**Calculated mean nearest-neighbour distance, density and density of states near the Fermi level for crystals of two elements**

Calculated mean nearest-neighbour distance, density and density of states near the Fermi level of 10 crystals of two elements. Method LDA, program VASP.

```
crystal   structure  mean nearest-neighbour distance (Å)  density (g/cm³)  DOS within 0.2 eV of the Fermi level (states/eV per atom)
NiMo2      fluorite                               2.4463              9.2                                                        1.2
Fe3Ge    Cu3Au type                               2.5061              9.0                                                        1.2
RuSe2     CdI2 type                               2.4580              7.8                                                        1.2
Co3Cu2         Immm                               2.4124              9.7                                                        1.1
BaLi5        P6/mmm                               3.0901              1.8                                                        0.8
CoSb      NiAs type                               2.5342              9.4                                                        0.6
W2C           P-31m                               2.0859             17.2                                                        0.5
LaIn3    Cu3Au type                               3.2923              8.0                                                        0.5
W3N2           R-3m                               2.1539             17.4                                                        0.5
SiTe2     CdI2 type                               2.7026              6.0                                                        0.5
```

- Where density is higher, mean nearest-neighbour distance is mostly smaller.
- Against the trend, CoSb has a higher density than RuSe2, 9.4 g/cm³ against 7.8 g/cm³, while its mean nearest-neighbour distance of 2.5342 Å is larger than the 2.4580 Å of RuSe2.
- Mean nearest-neighbour distance ranges from 2.0859 Å for W2C to 3.2923 Å for LaIn3.